### Crystals that contain tin: calculated density and mean nearest-neighbour distance

This entry collects density and mean nearest-neighbour distance for 11 crystals that contain tin. The values come from MACE-MPA-0 calculations carried out in MACE. The mean atomic mass column is derived from the formula, not from the calculations.

\begin{tabular}{lrrr}
\hline
crystal & mean atomic mass (u) & density (g/cm³) & mean nearest-neighbour distance (Å) \\
\hline
SnCO4 (P321) & 32.5 & 3.7 & 1.62 \\
SnO2 (P6\_222) & 50.2 & 3.6 & 1.95 \\
Sn4S7O (R3m) & 59.6 & 4.3 & 2.46 \\
VGeSnC (P3m1) & 63.6 & 5.8 & 2.22 \\
Fe3Sn (Fm-3m) & 71.6 & 8.7 & 2.61 \\
Hf3Sn3N8 (Imm2) & 71.7 & 8.9 & 2.11 \\
YMn6Ge2Sn4 (P6/mmm) & 79.9 & 7.8 & 2.67 \\
SnPbBi2O6 (R-3) & 84.0 & 8.2 & 2.20 \\
Ni3Pd3Sn2 (Pmm2) & 91.6 & 10.3 & 2.67 \\
InAg6Sn (P-6m2) & 110.1 & 9.5 & 2.98 \\
Ba3Sn2Te7 (I4/mmm) & 128.6 & 5.5 & 3.08 \\
\hline
\end{tabular}

On the whole, the mean nearest-neighbour distance tends to be larger where the mean atomic mass is higher. Hf3Sn3N8 does not follow this pattern: its mean atomic mass is higher than that of Sn4S7O (71.7 u against 59.6 u), yet its mean nearest-neighbour distance is smaller (2.11 Å against 2.46 Å).

Another exception is SnPbBi2O6, whose mean atomic mass of 84.0 u is higher than the 71.6 u of Fe3Sn, while its mean nearest-neighbour distance of 2.20 Å is nonetheless smaller than that of Fe3Sn, which is 2.61 Å. The mean nearest-neighbour distance ranges from 1.62 Å for SnCO4 to 3.08 Å for Ba3Sn2Te7.